For 11 crystals of space group Cmcm, Young's modulus, transverse speed of sound and density were calculated with MACE-MPA-0 using MACE 0.3.16. The results are given below.

```
crystal    Young's modulus (GPa)  transverse speed of sound (km/s)  density (g/cm³)
Si                         103.9                               4.4            2.147
BaCaTi2O6                  239.8                               4.4            4.939
HfSi2                      269.8                               3.7            8.057
MgSeO4                     101.0                               3.4            3.611
VZnO3                       67.4                               2.5            3.715
Ti2As2O                     39.5                               2.0            3.620
YRe2GeC                    124.8                               2.0           11.185
Cu3Se2S                     59.0                               2.0            5.514
CsLuCdS3                    36.4                               1.7            4.912
LaSn4                       52.8                               1.7            7.258
K2AgBi                      23.4                               1.4            4.475
```

Crystals with a higher transverse speed of sound tend to have a higher Young's modulus as well. Compared with YRe2GeC, MgSeO4 has a higher transverse speed of sound (3.4 km/s against 2.0 km/s) but a lower Young's modulus (101.0 GPa against 124.8 GPa), contrary to the tendency.